# Computed band gaps for crystals that contain selenium

Using rSCAN as implemented in GPAW, we computed the band gaps of 10 crystals that contain selenium. The table below summarizes these values. All structures had previously been relaxed with PBE, a different method from the one used for the properties. The mean atomic mass in the table is not a calculated result, but follows directly from the chemical formula.

```
crystal        structure  band gap (eV)  mean atomic mass (u)
NiPdTeSe            P3m1           0.00                    93
GaInCu2Se4          Aem2           0.00                    78
Ni2SeS             P-6m2           0.00                    57
CdPbTeSe             R3m           0.37                   132
ZnHgSeS              R3m           0.59                    94
ZnCdSe2              R3m           1.08                    84
Na2LiGa3Se3S3       P31c           1.28                    50
Ga2CdSe4             I-4           1.77                    81
TaNbTl6Se4S4        Cmm2           2.14                   122
Cd2SeSO8            Amm2           2.68                    39
```

Within this table, the band gap and the mean atomic mass show no clear relation to each other.